# Maximum shift of a host atom, defect formation energy and outward shift of the neighbours of point defects in crystals that contain copper

The following maximum shift of a host atom, defect formation energy and outward shift of the neighbours values were obtained from MACE 0.3.16 calculations with MACE-MPA-0. The set comprised 16 point defects in crystals that contain copper.

| crystal | crystal structure | defect | max. shift of a host atom (Å) | defect formation energy (eV) | mean outward shift of neighbours (Å) |
|---|---|---|---|---|---|
| Cu2O | R-3m | Cu vacancy (4-fold site), cell of 23 atoms | 0.09 | -0.88 | 0.04 |
| Cu3Au4PdSn4 | C2/m | Pd-on-Cu antisite (site 1 of 3), cell of 36 atoms | 0.14 | -0.68 | 0.03 |
| AlNiCu | P3m1 | Al-on-Ni antisite, cell of 27 atoms | 0.08 | -0.34 | 0.00 |
| MnCuAs | P4/nmm | Mn vacancy, cell of 23 atoms | 0.14 | -0.09 | -0.01 |
| CoNiCu | P3m1 | Co-on-Ni antisite, cell of 27 atoms | 0.01 | 0.00 | 0.00 |
| MgCuSb | I-4m2 | Cu vacancy, −1.5% biaxial strain in the (001) plane, cell of 23 atoms | 0.26 | 0.04 | -0.12 |
| BaCu4As2 | R-3m | Cu vacancy (13-fold site), cell of 27 atoms | 0.21 | 0.08 | -0.05 |
| CuW | P4/mmm | W vacancy, −3% biaxial strain in the (001) plane, cell of 31 atoms | 0.17 | 0.22 | -0.05 |
| Al2Cu | CdI2 type | Al vacancy, cell of 26 atoms | 0.06 | 0.58 | -0.03 |
| CuScO2 | R-3m | Cu vacancy, cell of 27 atoms | 0.08 | 0.81 | 0.07 |
| Cu2HgSnSe4 | I-42m | Se-on-Sn antisite, cell of 32 atoms | 0.15 | 2.00 | 0.01 |
| CuIrGeS4 | Imma | Ge vacancy, cell of 27 atoms | 0.21 | 2.48 | -0.06 |
| Al4CoCu2Ir | Cmm2 | Al vacancy (site 3 of 3), cell of 31 atoms | 0.09 | 2.61 | -0.03 |
| La3CuGeSe7 | P6_3 | Cu-on-Se antisite (site 1 of 3), cell of 24 atoms | 0.43 | 2.62 | -0.43 |
| ZnCu2GeS4 | I-42m | Ge vacancy, cell of 31 atoms | 0.22 | 2.85 | -0.11 |
| AlGaCu2O4 | P-3m1 | Ga-on-Al antisite, cell of 32 atoms | 0.06 | 3.02 | 0.06 |

- A larger maximum shift of a host atom mostly went together with a smaller outward shift of the neighbours.
- The Pd-on-Cu antisite in Cu3Au4PdSn4 and the Al vacancy in Al2Cu went against this trend. The Pd-on-Cu antisite in Cu3Au4PdSn4 had the larger maximum shift of a host atom of the two (0.14 Å against 0.06 Å), yet its outward shift of the neighbours was larger: 0.03 Å against -0.03 Å.
- Of the entries, 3 contain germanium. Their mean maximum shift of a host atom was 0.29 Å, against 0.12 Å for the others.

Only neutral defects were considered. The energies given assumed that atoms were exchanged with the pure elements.